Using the unnamed code with r2SCAN, the band gap, mean nearest-neighbour distance, surface energy and work function were calculated for 14 films with (100) faces that contain arsenic, and the results are collected below.

```
crystal           crystal structure    film  band gap (eV)  mean nearest-neighbour distance (Å)  surface energy (J/m²)  work function (eV)
AlInBAs3(100)                  Imm2   5.7 Å           0.00                                2.310                   0.71               4.724
FeAs2(100)                     Pnnm   5.2 Å           0.00                                2.348                   1.40               5.177
NiRhAs(100)                  P4/nmm  12.4 Å           0.00                                2.350                   1.66               4.878
GaNiPdAs(100)                Pmn2_1   7.0 Å           0.00                                2.361                   1.23               4.768
Al2CuAsSe2(100)               I-4m2   9.9 Å           0.00                                2.394                   0.67               4.577
Ta2AsP(100)                    Imm2  10.1 Å           0.00                                2.495                   2.53               4.794
ScPd7As2(100)                I4/mmm   8.0 Å           0.00                                2.530                   1.31               4.476
ZrPd7As2(100)                I4/mmm   6.1 Å           0.00                                2.550                   1.36               4.464
AuSnAs(100)                      C2  16.7 Å           0.00                                2.550                   0.51               4.979
SrRu2As2(100)                I4/mmm   8.3 Å           0.00                                2.573                   1.50               4.074
NbSiAs(100)                  P4/nmm  10.4 Å           0.00                                2.578                   1.97               4.475
Al3GaIn2As6(100)               C2/m  20.4 Å           0.00                                2.616                   0.51               4.585
HfTiGa2As2(100)                  C2   8.9 Å           0.00                                2.625                   1.22               4.323
Sr2As(100)                   I4/mmm   9.5 Å           0.00                                3.162                   0.41               2.382
```

- As a rule, though not without exception, the crystals with a larger work function show a smaller mean nearest-neighbour distance.
- AuSnAs(100) and AlInBAs3(100) run against this tendency. The work function of AuSnAs(100) is larger (4.979 eV against 4.724 eV), yet its mean nearest-neighbour distance is larger (2.550 Å against 2.310 Å).
- In terms of mean nearest-neighbour distance, Sr2As(100) (3.162 Å) and AlInBAs3(100) (2.310 Å) mark the two ends of the range.